Calculated band gaps of crystals that contain aluminium

Using GPAW at the GLLB-SC level, the band gaps were computed for 10 crystals that contain aluminium, and the table below reports them. The structures used here were relaxed beforehand with PBE+D3(BJ), a separate method from the one used for the properties. While the other values are calculated, the mean atomic mass is simply obtained from the chemical formula.

```
crystal           mean atomic mass (u)  band gap (eV)
AlB7N8 (Cmm2)                     13.4           6.89
AlAuSe2 (Pmn2_1)                  95.5           0.93
Al4Te2SeS (P3m1)                  59.3           1.79
AlH3O3 (P2_1/c)                   11.1           9.44
AlCuI3Br (Cm)                     91.9           1.97
NbAlBr2N2 (Pm)                    51.3           2.21
AlIO (Pmmn)                       56.6           3.70
AlOF (Pmmn)                       20.7           9.49
AlCuF4 (Cmmm)                     27.8           3.60
AlClO (Pmmn)                      26.1           9.34
```

The two properties tend to move in opposite directions: where the mean atomic mass is higher, the band gap is usually smaller. The comparison between AlCuI3Br and Al4Te2SeS departs from this pattern, since AlCuI3Br has the higher mean atomic mass, 91.9 u against 59.3 u, while its band gap is larger, 1.97 eV against 1.79 eV. Of the crystals in the table, AlOF has the largest band gap, at 9.49 eV, and AlAuSe2 the smallest band gap, at 0.93 eV.